Listed are 10 crystals of space group Pmmn with their maximum zone-centre phonon frequency without LO shift and mean nearest-neighbour distance, each calculated with PET-OMat-S in UPET 0.3.1.

| crystal | max. phonon at Γ, no LO shift (cm⁻¹) | mean nearest-neighbour distance (Å) |
|---|---|---|
| Ta2O5 | 976.0 | 1.9431 |
| HfVN2 | 597.4 | 2.1392 |
| Zr2SiC | 554.4 | 2.3735 |
| Co3Ag | 245.1 | 2.4796 |
| Cu3Pb | 210.8 | 2.5828 |
| Cu3Bi | 213.8 | 2.5948 |
| ZrTiGe2 | 286.9 | 2.6753 |
| Al5Cu | 347.8 | 2.6982 |
| Cu2AuSn | 184.7 | 2.7191 |
| CuAg2Sn | 154.7 | 2.8696 |

The mean nearest-neighbour distance ranges from 1.9431 Å for Ta2O5 to 2.8696 Å for CuAg2Sn. A larger mean nearest-neighbour distance mostly goes with a lower maximum zone-centre phonon frequency without LO shift. A counterexample is Al5Cu, whose mean nearest-neighbour distance of 2.6982 Å is larger than the 2.5828 Å of Cu3Pb, while its maximum zone-centre phonon frequency without LO shift, 347.8 cm⁻¹, is higher than the 210.8 cm⁻¹ found for Cu3Pb.